The table lists maximum zone-centre phonon frequency without LO shift, mean nearest-neighbour distance and density for 9 crystals of two elements. I calculated every value with MACE-MPA-0, running MACE.

```
crystal	structure	max. phonon at Γ, no LO shift (cm⁻¹)	mean nearest-neighbour distance (Å)	density (g/cm³)
SrTl	CsCl type	82.12	3.5672	6.94
TiBi	rock salt	201.33	2.8608	9.11
TiIr	Pmma	231.01	2.6313	13.19
Al2Cu	I4/mmm	231.27	2.6284	4.46
Al2Ir	I4/mmm	437.24	2.6172	9.51
Ni3Ag	Cmmm	266.04	2.6089	9.33
Au3N	ReO3 type	273.27	2.1606	12.45
GaN	R-3m	474.18	1.7547	5.54
SiO2	Pna2_1	1158.59	1.6244	2.12
```

Where the maximum zone-centre phonon frequency without LO shift is higher, the mean nearest-neighbour distance tends to be smaller. Al2Ir doesn't follow this. Its maximum zone-centre phonon frequency without LO shift is higher than that of Ni3Ag (437.24 cm⁻¹ against 266.04 cm⁻¹), yet its mean nearest-neighbour distance, 2.6172 Å, is larger than the 2.6089 Å of Ni3Ag. SrTl has the largest mean nearest-neighbour distance in the table, at 3.5672 Å, and SiO2 the smallest, at 1.6244 Å.